In this exercise we look at 9 crystals of three elements. For each one, the elastic constant C13, Young's modulus and density were calculated with r2SCAN, using the unnamed code.

| crystal | C13 (GPa) | Young's modulus (GPa) | density (g/cm³) |
|---|---|---|---|
| Ti3Co4Ag (R-3m) | 135 | 144.00 | 7.88 |
| Zr2HfN3 (P-3m1) | 180 | 403.35 | 9.37 |
| TiWN (P3m1) | 197 | 359.01 | 11.25 |
| AlCuAu2 (I-4m2) | 121 | 70.27 | 13.28 |
| Cd4SeS3 (P3m1) | 42 | 44.71 | 4.95 |
| NbAl5Pt2 (I4/mmm) | 115 | 183.85 | 8.38 |
| TaVC (P3m1) | 130 | 323.74 | 10.92 |
| ThCs2F6 (P-62m) | 22 | 48.28 | 5.83 |
| Cu4GeTe5 (R-3m) | 56 | 82.16 | 7.48 |

As a rule, elastic constant C13 and density move together in this table. A higher elastic constant C13 tends to come with a higher density, though not in every case. A departure from this is found for Zr2HfN3 and AlCuAu2. Although the elastic constant C13 of Zr2HfN3 is higher (180 GPa versus 121 GPa), its density is lower (9.37 g/cm³ versus 13.28 g/cm³). The density ranges from 4.95 g/cm³ for Cd4SeS3 up to 13.28 g/cm³ for AlCuAu2.